### Computed mean nearest-neighbour distance and longitudinal speed of sound in a set of crystals of four elements

The following values of mean nearest-neighbour distance and longitudinal speed of sound were obtained by calculation for 10 crystals of four elements. All calculations used PET-MAD-S 1.6 as implemented in UPET.

| crystal | structure | mean nearest-neighbour distance (Å) | longitudinal speed of sound (km/s) |
|---|---|---|---|
| Sn6Te2Se3S | C2/m | 2.994 | 3.5 |
| MgHgTeSe | Pmm2 | 2.678 | 3.1 |
| GaInBiAs | Pmm2 | 2.617 | 3.5 |
| Pd2Te2SeS | Pm | 2.557 | 3.4 |
| Al4Bi2SbP | I-42m | 2.536 | 4.3 |
| GaIn2As2P | Cm | 2.465 | 4.5 |
| GaInTeS2 | Imm2 | 2.414 | 3.2 |
| NaScNCl | R3m | 2.392 | 6.6 |
| CdCu2GeS4 | P1 | 2.295 | 4.8 |
| Sc6GaInN8 | C2 | 2.213 | 8.5 |

Among these crystals the longitudinal speed of sound is highest for Sc6GaInN8 (8.5 km/s) and lowest for MgHgTeSe (3.1 km/s). In general, the longitudinal speed of sound is lower where the mean nearest-neighbour distance is larger.

Compared with GaInTeS2, Sn6Te2Se3S has a larger mean nearest-neighbour distance, 2.994 Å against 2.414 Å. Its longitudinal speed of sound, however, is higher: 3.5 km/s against 3.2 km/s. A nearly equal mean nearest-neighbour distance (2.414 Å for GaInTeS2, 2.392 Å for NaScNCl) does not bring an equal longitudinal speed of sound here: the values are 3.2 km/s and 6.6 km/s. Not all of these crystals are known to be obtainable. Such calculations cannot decide this, and some exist only in calculation.